### Defect formation energy, maximum shift of a host atom and outward shift of the neighbours for point defects in crystals that contain niobium

This table holds defect formation energy, maximum shift of a host atom and outward shift of the neighbours of 7 point defects in crystals that contain niobium. None of it is measured. I calculated everything with SevenNet-0 in SevenNet.

| crystal | crystal structure | defect | defect formation energy (eV) | max. shift of a host atom (Å) | mean outward shift of neighbours (Å) |
|---|---|---|---|---|---|
| NbSi2 | P6_222 | Nb vacancy, cell of 26 atoms | 2.81 | 0.15 | -0.028 |
| Nb2AsC | P6_3/mmc | As vacancy, cell of 31 atoms | 1.47 | 0.07 | -0.012 |
| NbMoN2 | P-6m2 | Mo-on-Nb antisite, cell of 48 atoms | 0.31 | 0.36 | 0.003 |
| NbN | WC type | N vacancy, cell of 35 atoms | 1.22 | 0.03 | 0.026 |
| Nb2CS | P6_3/mmc | C vacancy, cell of 31 atoms | 1.04 | 0.08 | 0.043 |
| TiNb2MoN4 | P2/m | Nb-on-Ti antisite, cell of 32 atoms | 1.64 | 0.08 | 0.053 |
| Hf3TaNb2C6 | P-3m1 | Hf vacancy (site 1 of 2), cell of 35 atoms | 5.53 | 0.08 | 0.072 |

The Hf vacancy in Hf3TaNb2C6 has the highest defect formation energy in the table, 5.53 eV. The Mo-on-Nb antisite in NbMoN2 has the lowest, 0.31 eV. Sorting by defect formation energy gives no clear order in the outward shift of the neighbours. Averaged over the 3 crystals that contain nitrogen, the defect formation energy is 1.06 eV. For the others it is 2.71 eV.

All defects here are neutral. Their energies refer to exchange of atoms with the pure elements.